The table listed the band gaps of 13 crystals that contain chlorine, calculated with LDA in ABINIT. The crystal structures had been relaxed beforehand with PBEsol. Mean atomic masses were taken from the composition given by each formula and were not part of the calculated results.

```
crystal              band gap (eV)  mean atomic mass (u)
Ca2ZnCl2O2 (I4/mmm)           1.95                 35.49
Ca2PCl (P3m1)                 1.80                 36.65
LiAgCl2 (P4/mmm)              1.06                 46.43
NaAgCl2 (P4/mmm)              1.03                 50.44
SrCl2 (P-62m)                 4.51                 52.84
SrCl2 (fluorite)              4.98                 52.84
RbGeCl3 (P2_1/m)              3.48                 52.89
Rb2TeCl6 (Fm-3m)              2.39                 56.80
CsCrCl3 (P6_3/mmc)            0.00                 58.25
CsCuCl3 (P6_3/mmc)            0.00                 60.56
BaCl2 (P-62m)                 4.27                 69.41
Cs2PtCl6 (Fm-3m)              1.84                 74.84
Ca2BiCl (P3m1)                0.84                 81.15
```

The mean atomic mass of a crystal here gave no useful indication of its band gap.